Using SevenNet 0.13.0 with SevenNet-0, the mean nearest-neighbour distance and surface energy were calculated for 9 films with (010) faces. The table below shows what came out.

| crystal | crystal structure | film | mean nearest-neighbour distance (Å) | surface energy (J/m²) |
|---|---|---|---|---|
| AlGa2SbAs2(010) | Imm2 | 6.2 Å | 2.487 | 0.5 |
| Mg3CdO4(010) | C2/m | 7.7 Å | 2.081 | 1.7 |
| AlBN2(010) | Cm | 4.1 Å | 1.574 | 1.8 |
| BaCuF4(010) | Cmc2_1 | 7.1 Å | 2.123 | 0.3 |
| LiYO2(010) | P2_1/c | 15.2 Å | 1.994 | 1.2 |
| UReB4(010) | Cmmm | 4.6 Å | 1.999 | 2.0 |
| ZrTiN2(010) | Pmmn | 4.4 Å | 2.022 | 1.3 |
| Ag4GeCS6(010) | Cm | 5.9 Å | 2.134 | 0.1 |
| LaYO3(010) | C2/m | 3.8 Å | 2.205 | 0.9 |

Among these crystals, the mean nearest-neighbour distance is largest for AlGa2SbAs2(010), where it reaches 2.487 Å. It is smallest for AlBN2(010), at 1.574 Å. In this table, a larger mean nearest-neighbour distance mostly comes with a lower surface energy. We should read this as a tendency, since not every pair of crystals follows it. One exception is given by AlGa2SbAs2(010) and Ag4GeCS6(010), with values of mean nearest-neighbour distance of 2.487 Å and 2.134 Å and values of surface energy of 0.5 J/m² and 0.1 J/m². Here the crystal with the larger mean nearest-neighbour distance, AlGa2SbAs2(010), has the higher surface energy. LiYO2(010) and UReB4(010) have nearly the same mean nearest-neighbour distance, 1.994 Å and 1.999 Å, but their surface energy differs clearly: 1.2 J/m² against 2.0 J/m².